## Calculated volume per atom, density and density of states near the Fermi level of crystals of space group Cmcm

The following table summarises the volume per atom, density and density of states near the Fermi level obtained so far for 9 crystals of space group Cmcm. Every value comes from a calculation with LDA, run in VASP.

```
crystal  volume per atom (Å³)  density (g/cm³)  DOS within 0.2 eV of the Fermi level (states/eV per atom)
Pt2W                     14.8            21.46                                                        0.4
WB                       10.2            15.91                                                        0.4
ThIr                     22.5            15.67                                                        0.6
Co                       10.4             9.40                                                        1.4
NbSi2                    14.6             5.66                                                        0.4
BaGe                     30.8             5.66                                                        0.3
TiB                      10.2             4.79                                                        0.6
KSn                      37.7             3.48                                                        0.5
Li2Ga                    14.3             3.25                                                        0.2
```

The density of states near the Fermi level ranges from 0.2 states/eV per atom for Li2Ga up to 1.4 states/eV per atom for Co. The density of states near the Fermi level and the density do not appear to be connected in any clear way for these crystals.